# Computed Poisson's ratio and elastic constant C12, crystals that contain rubidium

Calculated Poisson's ratio and elastic constant C12 for 10 crystals that contain rubidium are tabulated here. Method: SevenNet-l3i5+D3(BJ), program: SevenNet 0.13.0.

| crystal | Poisson's ratio | C12 (GPa) |
|---|---|---|
| RbGaH8N4 (P4/n) | 0.24 | 5 |
| RbInH8N4 (P4/n) | 0.27 | 5 |
| Rb3W2Cl9 (P6_3/mmc) | 0.31 | 11 |
| Cs3RbO2 (R-3m) | 0.36 | 12 |
| Rb3Cr2Cl9 (P6_3/mmc) | 0.30 | 12 |
| Rb3Mo2Cl9 (P6_3/mmc) | 0.33 | 13 |
| CsRbCl2 (P4/mmm) | 0.26 | 15 |
| CsRbF2 (P4/mmm) | 0.36 | 36 |
| RbHf2AlS6 (P4/mmm) | 0.30 | 54 |
| RbNaTa2O6 (P4/mmm) | 0.27 | 80 |

Replacing one element by the next one down its group moves the Poisson's ratio up at some steps and down at others: Rb3Cr2Cl9 0.30, Rb3Mo2Cl9 0.33, Rb3W2Cl9 0.31. In this set, the Poisson's ratio does not follow the elastic constant C12 in any clear way. Mean Poisson's ratio: 0.33 for the 3 crystals that contain caesium, 0.29 for the rest.